## Notes on densities in crystals of two elements

Table of densities, calculated with r2SCAN in GPAW, covering 9 crystals of two elements. The mean atomic mass is not a calculated result but follows from the formula.

| crystal | structure | density (g/cm³) | mean atomic mass (u) |
|---|---|---|---|
| TiTa | P4/mmm | 10.787 | 114.4 |
| Sr5Pb3 | I4/mmm | 6.028 | 132.5 |
| HfCo2 | cubic Laves | 12.455 | 98.8 |
| CaTl3 | Cu3Au type | 9.733 | 163.3 |
| PdB | Pnma | 9.021 | 58.6 |
| RbO | zinc blende | 2.700 | 50.7 |
| Zr3Ga2 | P4/mbm | 6.891 | 82.6 |
| NbAl5 | P6_322 | 3.932 | 38.0 |
| InW | CsCl type | 13.912 | 149.3 |

InW has the highest density, at 13.912 g/cm³. RbO has the lowest, at 2.700 g/cm³. The density broadly follows the mean atomic mass: a higher mean atomic mass usually comes with a higher density. Against the trend, Sr5Pb3 has a density of 6.028 g/cm³, lower than the 12.455 g/cm³ of HfCo2, even though its mean atomic mass of 132.5 u is higher than the 98.8 u of HfCo2. Volume per atom: 36.5 Å³ for Sr5Pb3, 13.2 Å³ for HfCo2. The extra room taken by each atom in Sr5Pb3 outweighs their greater mass, which makes it the less dense crystal.